Point defects in crystals that contain niobium: calculated density of states near the Fermi level and maximum atomic spin moment

The density of states near the Fermi level and maximum atomic spin moment in this table belong to 6 point defects in crystals that contain niobium and result from calculations with r2SCAN in GPAW 26.7.0.

```
crystal    crystal structure                                            defect  DOS within 0.4 eV of the Fermi level (states/eV per atom)  max. spin moment of an atom (μB)
NbSi3C4                 P3m1                         V-doped, cell of 32 atoms                                                       0.19                             0.714
Nb3B4                   Immm   16.7% Cr, −2% biaxial strain in the (001) plane                                                       0.30                             2.242
Ba2NbFeO6             P4/mmm                                          16.7% Cl                                                       0.21                             3.639
TaNbV2O8                Cmm2  Nb-on-V antisite (site 2 of 2), cell of 24 atoms                                                       0.27                             2.159
NbSnS2              P6_3/mmc                        Mn-doped, cell of 32 atoms                                                       0.33                             4.270
TaNb2VO8                Cmm2        Nb vacancy (site 2 of 2), cell of 23 atoms                                                       0.20                             1.152
```

You can see a tendency for the maximum atomic spin moment to be larger where the density of states near the Fermi level is higher. Nb3B4 with 16.7% Cr and Ba2NbFeO6 with 16.7% Cl go against the tendency. The density of states near the Fermi level of Nb3B4 with 16.7% Cr is higher (0.30 states/eV per atom, compared with 0.21 states/eV per atom), and still its maximum atomic spin moment is smaller: 2.242 μB compared with 3.639 μB. The maximum atomic spin moment is largest for Mn-doped NbSnS2, at 4.270 μB, and smallest for V-doped NbSi3C4, at 0.714 μB.